### Calculated change in volume per atom and distance to the site's neighbours for point defects in crystals that contain lead

For 13 point defects in crystals that contain lead, we calculated the change in volume per atom and distance to the site's neighbours with PBEsol, using Quantum ESPRESSO 7.5. The results are collected in the table that follows.

| crystal | crystal structure | defect | change in volume (%) | mean distance to neighbours (Å) |
|---|---|---|---|---|
| TiNbPb2O6 | Pmm2 | 16.7% N | 5.572 | 2.22 |
| Sn4PbSe5 | I4/mmm | 20% Cl | 1.400 | 3.06 |
| Si5PbC6 | P3m1 | 4.17% N | 0.087 | 1.81 |
| PbS2 | Ibam | Sb-doped, +1% biaxial strain in the (100) plane, cell of 24 atoms | -0.173 | 2.96 |
| PbS | rock salt | Au-doped, cell of 32 atoms | -0.477 | 2.96 |
| Ni3Pb2S2 | R-3m | Sb-doped, −1.5% biaxial strain in the (0001) plane, cell of 28 atoms | -0.943 | 2.63 |
| PbTe | rock salt | 12.5% Sb | -1.008 | 3.14 |
| Pb6Te5Se | P2/m | Sb-doped, cell of 24 atoms | -1.010 | 3.14 |
| PbTiO3 | P4mm | Sb-doped, cell of 40 atoms | -1.212 | 1.98 |
| NbFePb2O6 | Pmm2 | 16.7% N | -1.999 | 2.03 |
| NaPb3 | Cu3Au type | 16.7% In | -2.115 | 3.40 |
| CdPb4Se5 | I4/mmm | 12.5% Al | -3.599 | 2.85 |
| Ba2HfPbO6 | P4/mmm | Ni-doped, cell of 40 atoms | -3.696 | 1.95 |

No crystal here exceeds TiNbPb2O6 with 16.7% N in change in volume per atom, which reaches 5.572 %, and none falls below Ni-doped Ba2HfPbO6, at -3.696 %. The distance to the site's neighbours does not appear to follow the change in volume per atom in any clear way for this set of crystals.